# Crystals of space group P4mm that contain oxygen and their calculated lattice parameter a and formation energy

For 13 crystals of space group P4mm that contain oxygen, the lattice parameter a and formation energy given below were obtained from optB88-vdW calculations performed with SIESTA.

```
crystal    a (Å)  formation energy (eV/atom)
Ba2TiPbO6  5.875                       −2.77
Ba2ZrTiO6  5.799                       −3.67
Ba2TiSnO6  5.784                       −3.04
Ba2HfTiO6  5.783                       −3.70
CdSnO2     4.097                       −1.26
KNbO3      4.008                       −2.89
BaCaTi2O6  3.943                       −3.53
MgSnO2     3.929                       −2.05
CaTi2PbO6  3.896                       −3.08
CaTi2SnO6  3.848                       −3.05
LuScI2O2   3.807                       −3.03
LuScBr2O2  3.701                       −3.21
LuScCl2O2  3.693                       −3.33
```

The formation energy is highest for CdSnO2 (−1.26 eV/atom) and lowest for Ba2HfTiO6 (−3.70 eV/atom). A comparison of the lattice parameter a with the formation energy reveals no clear trend for the crystals listed. Descending the group, the formation energy grows steadily (LuScCl2O2 −3.33 eV/atom, LuScBr2O2 −3.21 eV/atom, LuScI2O2 −3.03 eV/atom).